### Computed density, mean nearest-neighbour distance and formation energy: crystals that contain cadmium

Each row of the table below is one of 9 crystals that contain cadmium. The columns give the density, mean nearest-neighbour distance and formation energy, which we calculated with PET-OMat-S in UPET 0.3.1.

\begin{tabular}{lrrrr}
\hline
crystal & structure & density (g/cm³) & mean nearest-neighbour distance (Å) & formation energy (eV/atom) \\
\hline
LiCdAu6 & P4/mmm & 15.3 & 2.8789 & -0.260 \\
CdCl2 & Pnnm & 3.9 & 2.6317 & -1.247 \\
Zn2CdPb & F-43m & 8.3 & 3.0760 & 0.196 \\
Mg3Zn3Cd2Se8 & Cmm2 & 4.4 & 2.5513 & -0.883 \\
SrCd2Sb2 & P-3m1 & 5.9 & 3.0268 & -0.502 \\
Cd2Hg2SeS3 & Amm2 & 6.1 & 2.5965 & -0.383 \\
Mg3Cd3As4 & P-43m & 4.6 & 2.7229 & -0.201 \\
Cd5Te4Se & C2/m & 6.8 & 2.9425 & -0.321 \\
CdSiP2 & I-42d & 3.9 & 2.3491 & -0.217 \\
\hline
\end{tabular}

As a rule, a larger mean nearest-neighbour distance went along with a higher density in this table. The rule was a tendency, and it had exceptions. The trend did not hold for every pair. SrCd2Sb2 had the larger mean nearest-neighbour distance (3.0268 Å against 2.8789 Å), yet its density (5.9 g/cm³) was lower than that of LiCdAu6 (15.3 g/cm³). The largest mean nearest-neighbour distance in the table belonged to Zn2CdPb, with 3.0760 Å, and the smallest to CdSiP2, with 2.3491 Å.